The surface energy, work function, mean nearest-neighbour distance and net spin moment per atom of films that contain nickel as calculated

Listed here are the surface energy, work function, mean nearest-neighbour distance and net spin moment per atom of 7 films that contain nickel, each value calculated with LDA in SIESTA 5.4.2.

| crystal | crystal structure | film | surface energy (J/m²) | work function (eV) | mean nearest-neighbour distance (Å) | net moment per atom (μB) |
|---|---|---|---|---|---|---|
| FeNiPd(010) | Imm2 | 5.3 Å | 2.94 | 4.618 | 2.449 | 1.339 |
| NiPd(11-20) | R-3m | 8.0 Å | 2.52 | 4.826 | 2.460 | 0.548 |
| CoNiPd2(110) | Pmmm | 4.3 Å | 2.24 | 5.414 | 2.434 | 0.805 |
| CoNi2(0001) | CdI2 type | 6.0 Å | 2.82 | 4.965 | 2.385 | 1.049 |
| FeNi(100) | Pmmn | 5.0 Å | 3.37 | 4.079 | 2.356 | 1.670 |
| MnNiSb(110) | half-Heusler | 10.3 Å | 1.72 | 4.461 | 2.443 | 1.331 |
| CoNi(11-20) | WC type | 6.1 Å | 3.49 | 4.535 | 2.339 | 1.202 |

The work function and the net spin moment per atom tend to move in opposite directions, with some exceptions. I note FeNiPd(010) and MnNiSb(110) as one departure from the rule. The work function of FeNiPd(010) (4.618 eV) is larger than that of MnNiSb(110) (4.461 eV), and still its net spin moment per atom, 1.339 μB, is larger than 1.331 μB. In this table the largest net spin moment per atom belongs to FeNi(100), with 1.670 μB, and the smallest net spin moment per atom to NiPd(11-20), with 0.548 μB.